Results for crystals that contain magnesium: formation energy, effective hole mass, density and effective electron mass

The formation energy, effective hole mass, density and effective electron mass reported here for 16 crystals that contain magnesium are calculated values. They were obtained with VASP, using PBE+D3(BJ).

```
crystal               formation energy (eV/atom)  hole mass (mₑ)  density (g/cm³)  electron mass (mₑ)
CaMgBr2Cl2 (Cm)                            −2.12           1.281              3.0                0.43
Mg4H2O5 (P-3m1)                            −2.37           1.074              3.2                0.39
MgAl2SiO6 (P-3m1)                          −2.72           1.260              3.3                0.47
Mg3Ga2Cl2O5 (I4/mmm)                       −1.86           1.316              3.8                0.42
MgCdBr2Cl2 (Cm)                            −1.49           1.143              3.9                0.38
Mg3CdO4 (P-43m)                            −2.27           1.488              4.0                0.29
MgSnS2 (I4mm)                              −0.92           0.338              4.1                0.63
Mg2IBr3 (P3m1)                             −1.63           0.581              4.1                0.29
MgSnO2 (Cm)                                −1.91           0.981              4.3                0.45
MgZnBr4 (P2/m)                             −1.37           1.125              4.4                0.35
MgSeO (R3)                                 −1.43           1.087              4.5                0.82
MgPbSeS (P3m1)                             −0.79           0.314              5.3                0.23
MgZn2PbTe4 (P-4m2)                         −0.37           0.673              5.4                0.24
MgZnSnO4 (Pmc2_1)                          −1.94           1.942              5.6                0.25
MgPb3I8 (P2/m)                             −1.03           1.015              5.8                0.39
CaMg2HgO4 (R3m)                            −2.17           1.407              6.3                0.36
```

In general, a larger effective hole mass is accompanied by a lower formation energy. One deviation from the trend is found when Mg3Ga2Cl2O5 is compared with Mg4H2O5: with a larger effective hole mass (1.316 mₑ against 1.074 mₑ), Mg3Ga2Cl2O5 nevertheless has a formation energy that is higher (−1.86 eV/atom against −2.37 eV/atom). MgZnSnO4 and MgAl2SiO6 constitute a further exception. The effective hole mass of MgZnSnO4 (1.942 mₑ) is larger than that of MgAl2SiO6 (1.260 mₑ), but its formation energy (−1.94 eV/atom) is higher than that of MgAl2SiO6 (−2.72 eV/atom). For Mg4H2O5 and MgSeO, nearly identical effective hole masses (1.074 mₑ vs 1.087 mₑ) are accompanied by distinctly different formation energies (−2.37 eV/atom vs −1.43 eV/atom).